## The work function, density of states near the Fermi level and surface energy of films that contain gold

The table lists the work function, density of states near the Fermi level and surface energy of 11 films that contain gold, all calculated with PBE in Quantum ESPRESSO 7.5.

\begin{tabular}{lrrrrr}
\hline
crystal & crystal structure & film & work function (eV) & DOS within 0.2 eV of the Fermi level (states/eV per atom) & surface energy (J/m²) \\
\hline
AuPd(110) & P4/nmm & 4.0 Å & 5.35 & 1.3 & 1.30 \\
Ni2Au(100) & C2/m & 6.5 Å & 5.10 & 1.6 & 0.93 \\
ScAu2(001) & I4/mmm & 13.2 Å & 4.79 & 0.7 & 1.41 \\
ZnAu(110) & CsCl type & 9.0 Å & 4.69 & 0.3 & 0.72 \\
InCuAu(001) & Cmcm & 11.3 Å & 4.53 & 0.4 & 0.78 \\
SrAu2(11-20) & P6/mmm & 4.8 Å & 4.41 & 0.3 & 0.71 \\
AuPdSn2(10-10) & P-3m1 & 3.7 Å & 4.33 & 0.5 & 0.63 \\
InAuSn(110) & I4mm & 9.3 Å & 4.13 & 0.5 & 0.29 \\
Ga2InAu2(0001) & P6\_3/mmc & 6.6 Å & 4.07 & 0.4 & 0.59 \\
AuSn2Pb2(100) & Aea2 & 10.4 Å & 4.02 & 0.5 & 0.38 \\
Ca6MgAu(010) & C2/m & 8.7 Å & 2.80 & 1.0 & 0.36 \\
\hline
\end{tabular}

The surface energy ranges from 0.29 J/m² for InAuSn(110) to 1.41 J/m² for ScAu2(001). As a rule, the crystals with the larger work function also show the higher surface energy. InAuSn(110) and AuSn2Pb2(100) run against this trend: InAuSn(110) has the larger work function (4.13 eV against 4.02 eV), yet its surface energy is lower, 0.29 J/m² against 0.38 J/m². The 3 crystals that contain tin have a mean surface energy of 0.43 J/m², the others one of 0.85 J/m².